### Calculated minimum direct gap and mean nearest-neighbour distance across crystals that contain tellurium

Using PBE in GPAW 26.7.0, we calculated the minimum direct gap and mean nearest-neighbour distance of 11 crystals that contain tellurium, and the results are listed below. The column for mean atomic mass is taken from the formula of each crystal, not from the calculations.

```
crystal     structure  mean atomic mass (u)  minimum direct gap (eV)  mean nearest-neighbour distance (Å)
NaBiTeSe          R3m                 109.6                    1.329                               3.0507
SnPbTeS            Cm                 121.4                    0.356                               2.9285
Ba3Te2Se        P-6m2                 124.4                    2.133                               3.4608
Li2AlGaTe4        I-4                  77.6                    1.937                               2.6818
ZrTeO4           Cmmm                  47.1                    1.733                               2.1272
GePb3TeSe3         Cm                 132.3                    0.222                               2.8617
Zn3TeSe2         Imm2                  80.3                    0.931                               2.5106
Mn2InCuTe4      I-42m                  99.8                    0.903                               2.6599
P2Te3            Pnma                  88.9                    0.464                               2.5587
PbTe        rock salt                 167.4                    0.779                               3.2771
Pb3Te2Se        P-6m2                 159.3                    0.678                               3.2114
```

- The table spans mean nearest-neighbour distance values from 2.1272 Å for ZrTeO4 up to 3.4608 Å for Ba3Te2Se.
- On the whole, mean atomic mass and mean nearest-neighbour distance go together here: where the mean atomic mass is higher, the mean nearest-neighbour distance is usually larger too.
- Exceptions exist. For GePb3TeSe3, the mean atomic mass is 132.3 u and the mean nearest-neighbour distance 2.8617 Å, for NaBiTeSe they are 109.6 u and 3.0507 Å, so the mean atomic mass of GePb3TeSe3 is higher while its mean nearest-neighbour distance is smaller.
- The same happens with P2Te3 and Li2AlGaTe4: P2Te3 has a higher mean atomic mass than Li2AlGaTe4 (88.9 u vs. 77.6 u) but a smaller mean nearest-neighbour distance (2.5587 Å vs. 2.6818 Å).

These calculations do not tell us whether all of these crystals can actually be made, and some of them exist only on paper.